### Calculated mean nearest-neighbour distance and density of states near the Fermi level of crystals of space group P4/mmm

Below are 6 crystals of space group P4/mmm with their mean nearest-neighbour distance and density of states near the Fermi level. Every value comes from a PBEsol calculation in Quantum ESPRESSO.

```
crystal     mean nearest-neighbour distance (Å)  DOS within 0.2 eV of the Fermi level (states/eV per atom)
Al5PtW2                                   2.711                                                      0.520
MnFeNi4Pd2                                2.549                                                      0.699
Cr5Mo3                                    2.533                                                      0.677
V2CrFe                                    2.465                                                      0.655
Sr2HfTaO6                                 2.183                                                      0.222
Mn6In2CN                                  2.069                                                      0.809
```

Al5PtW2 has the largest mean nearest-neighbour distance in the table, 2.711 Å, and Mn6In2CN has the smallest, at 2.069 Å. In this table, the density of states near the Fermi level and the mean nearest-neighbour distance show no clear relation. Not all of these crystals are necessarily accessible. Calculations like these cannot decide that, and some structures exist only on paper.